# Calculated density of states near the Fermi level and Fermi velocity for crystals of two elements

Calculations with SG4 in VASP 6.6.1 gave the density of states near the Fermi level and Fermi velocity listed here. The table holds 7 crystals of two elements. These calculations start from structures relaxed with r2SCAN. Mean atomic mass comes from the formula alone. No calculation is needed.

\begin{tabular}{lrrrr}
\hline
crystal & structure & DOS within 0.2 eV of the Fermi level (states/eV per atom) & mean atomic mass (u) & mean Fermi velocity (×10⁵ m/s) \\
\hline
InPt3 & Cu3Au type & 0.77 & 175 & 3.9 \\
CuW & P4/mmm & 0.84 & 124 & 4.8 \\
CoW & P4/mmm & 0.62 & 121 & 5.1 \\
Ta3Ru & P4/mmm & 0.44 & 161 & 5.3 \\
NbS & NiAs type & 0.68 & 62 & 5.4 \\
RhW & P4/mmm & 0.47 & 143 & 7.5 \\
IrW & P4/mmm & 0.44 & 188 & 7.9 \\
\hline
\end{tabular}

There is a tendency here. A higher density of states near the Fermi level mostly means a lower Fermi velocity. RhW and Ta3Ru are one exception. The density of states near the Fermi level of RhW is higher (0.47 states/eV per atom against 0.44 states/eV per atom). But its Fermi velocity is higher (7.5 ×10⁵ m/s against 5.3 ×10⁵ m/s). In the series CoW 0.62 states/eV per atom, RhW 0.47 states/eV per atom, IrW 0.44 states/eV per atom, one element moves down its group. The density of states near the Fermi level falls steadily.